The table below lists the maximum shift of a host atom and outward shift of the neighbours of 6 tin vacancies in crystals that contain oxygen, all calculated with PBE in Quantum ESPRESSO.

```
crystal    crystal structure                                      defect  max. shift of a host atom (Å)  mean outward shift of neighbours (Å)
Rb2Sn2O3                R-3m                Sn vacancy, cell of 27 atoms                            0.5                                  0.31
Zn2GeSnO6                 R3                Sn vacancy, cell of 39 atoms                            0.5                                  0.14
SiSn3O8                 Cmmm  Sn vacancy (site 2 of 2), cell of 23 atoms                            0.2                                  0.11
BaSnO3      cubic perovskite                Sn vacancy, cell of 39 atoms                            0.1                                  0.11
GeSn3O8                 Immm  Sn vacancy (site 1 of 2), cell of 23 atoms                            0.4                                  0.11
SnO2                P4_2/mnm                Sn vacancy, cell of 23 atoms                            0.1                                  0.10
```

Of all the crystals in the table, the Sn vacancy in Rb2Sn2O3 has the largest outward shift of the neighbours, at 0.31 Å, and the Sn vacancy in SnO2 has the smallest, at 0.10 Å. Crystals with a larger outward shift of the neighbours tend to have a larger maximum shift of a host atom as well.